For 11 crystals that contain lithium, the volume per atom and band gap were computed with HSE06. The program used was VASP 6.6.1. The table summarises the results.

```
crystal             volume per atom (Å³)  band gap (eV)
Li3Sb (Fm-3m)                      17.28          1.198
Li8SnPbO8 (Amm2)                   10.67          3.579
Li2Mg2BiAs (P-4m2)                 22.45          1.104
BaLiCuO2 (P-4m2)                   16.26          3.403
LiLaO2 (P6_3/mmc)                  17.70          4.557
Li2SiTe3 (Imm2)                    29.26          0.867
Na5LiSb2 (P4/mmm)                  25.28          1.071
Na5Li3 (Im-3m)                     31.24          0.000
Li2HgSiSe4 (I-42m)                 23.97          2.224
LiN3 (R-3m)                        11.17          5.122
Li4BrN (R-3m)                      13.48          2.792
```

Broadly speaking, the band gap decreases as the volume per atom increases in this set, so that a larger volume per atom generally means a smaller band gap. The trend does not hold for LiLaO2 and Li4BrN. Although the volume per atom of LiLaO2 is larger (17.70 Å³ compared with 13.48 Å³), its band gap of 4.557 eV is larger than the 2.792 eV of Li4BrN. Of the crystals in the table, Na5Li3 has the largest volume per atom, 31.24 Å³, and Li8SnPbO8 has the smallest, 10.67 Å³. If we separate the 3 crystals that contain oxygen from the rest, we find an average volume per atom of 14.88 Å³ for this group and 21.77 Å³ for the remaining crystals.

Whether all of these crystals can be made is a question that calculations of this kind do not answer. Some of them exist only on paper.